A table of crystals that contain germanium with their minimum direct gap, effective electron mass, effective hole mass and mean nearest-neighbour distance

The table below lists the minimum direct gap, effective electron mass, effective hole mass and mean nearest-neighbour distance of 8 crystals that contain germanium, all calculated with PBE in the unnamed plane-wave code.

| crystal | minimum direct gap (eV) | electron mass (mₑ) | hole mass (mₑ) | mean nearest-neighbour distance (Å) |
|---|---|---|---|---|
| Cd4SiGeSn2O12 (R-3) | 0.89 | 0.164 | 2.2 | 1.971 |
| GePb4Te2Se3 (Cm) | 0.48 | 0.180 | 0.2 | 2.941 |
| K2Na2GeSe4 (Fddd) | 1.47 | 0.252 | 1.0 | 2.711 |
| Si9Ge (R3m) | 1.33 | 0.269 | 0.2 | 2.371 |
| GeSnTeSe (R3m) | 0.43 | 0.312 | 0.2 | 2.867 |
| Si5Ge3 (P-43m) | 0.53 | 0.326 | 0.2 | 2.396 |
| SiGeO4 (C222_1) | 4.22 | 0.543 | 2.7 | 1.655 |
| Na4GeCS6 (Cm) | 1.38 | 1.401 | 2.9 | 2.237 |

The mean nearest-neighbour distance ranges from 1.655 Å for SiGeO4 up to 2.941 Å for GePb4Te2Se3. As a rule, a larger mean nearest-neighbour distance tends to come with a smaller effective hole mass in this table, though not in every case. An exception appears with K2Na2GeSe4 and Si9Ge. Although K2Na2GeSe4 has the larger mean nearest-neighbour distance (2.711 Å against 2.371 Å), its effective hole mass of 1.0 mₑ is larger than the 0.2 mₑ of Si9Ge.